Formation energies for crystals of three elements

We calculated the formation energies of 17 crystals of three elements. The method was PBE, and the program was VASP 6.6.1. The results are in the table. The mean atomic mass came from the formula alone, not from the calculations.

```json
[
  {"crystal": "AlGa6Sb7", "structure": "R3m", "mean atomic mass (u)": 92.69, "formation energy (eV/atom)": -0.161},
  {"crystal": "MnIn2Ni", "structure": "P4/mmm", "mean atomic mass (u)": 85.82, "formation energy (eV/atom)": 0.053},
  {"crystal": "Tb2V2Hg", "structure": "P2/m", "mean atomic mass (u)": 124.07, "formation energy (eV/atom)": 0.082},
  {"crystal": "Dy2Fe3B6", "structure": "Cmmm", "mean atomic mass (u)": 50.67, "formation energy (eV/atom)": -0.488},
  {"crystal": "NiCuSn", "structure": "I4/mmm", "mean atomic mass (u)": 80.32, "formation energy (eV/atom)": -0.107},
  {"crystal": "TiTaSi4", "structure": "P2_1/m", "mean atomic mass (u)": 56.86, "formation energy (eV/atom)": -0.418},
  {"crystal": "TbV4Fe8", "structure": "I4/mmm", "mean atomic mass (u)": 62.27, "formation energy (eV/atom)": -0.123},
  {"crystal": "TaSiAs", "structure": "P4/nmm", "mean atomic mass (u)": 94.65, "formation energy (eV/atom)": -0.505},
  {"crystal": "Nd2Zn2Co5", "structure": "R-3m", "mean atomic mass (u)": 79.32, "formation energy (eV/atom)": -0.120},
  {"crystal": "LaCo4B4", "structure": "P4_2/n", "mean atomic mass (u)": 46.43, "formation energy (eV/atom)": -0.447},
  {"crystal": "TaNb5N6", "structure": "Cm", "mean atomic mass (u)": 60.79, "formation energy (eV/atom)": -1.140},
  {"crystal": "AuBi8Sb", "structure": "C222", "mean atomic mass (u)": 199.06, "formation energy (eV/atom)": 0.083},
  {"crystal": "LaScO3", "structure": "P3m1", "mean atomic mass (u)": 46.37, "formation energy (eV/atom)": -3.348},
  {"crystal": "Sb2AsP", "structure": "P2_13", "mean atomic mass (u)": 87.35, "formation energy (eV/atom)": 0.278},
  {"crystal": "Sc5InN6", "structure": "C2/m", "mean atomic mass (u)": 35.30, "formation energy (eV/atom)": -1.521},
  {"crystal": "CoNiSi4", "structure": "C2/m", "mean atomic mass (u)": 38.33, "formation energy (eV/atom)": -0.447},
  {"crystal": "HoFe4As12", "structure": "Im-3", "mean atomic mass (u)": 75.73, "formation energy (eV/atom)": -0.350}
]
```

A higher formation energy generally went with a higher mean atomic mass. This was a tendency, not a strict rule. The tendency failed for TbV4Fe8 and TaSiAs. TbV4Fe8 had a higher formation energy (−0.123 eV/atom against −0.505 eV/atom). But its mean atomic mass of 62.27 u was lower than the 94.65 u of TaSiAs. The formation energy was almost equal for Tb2V2Hg (0.082 eV/atom) and AuBi8Sb (0.083 eV/atom). The mean atomic mass was not: 124.07 u and 199.06 u.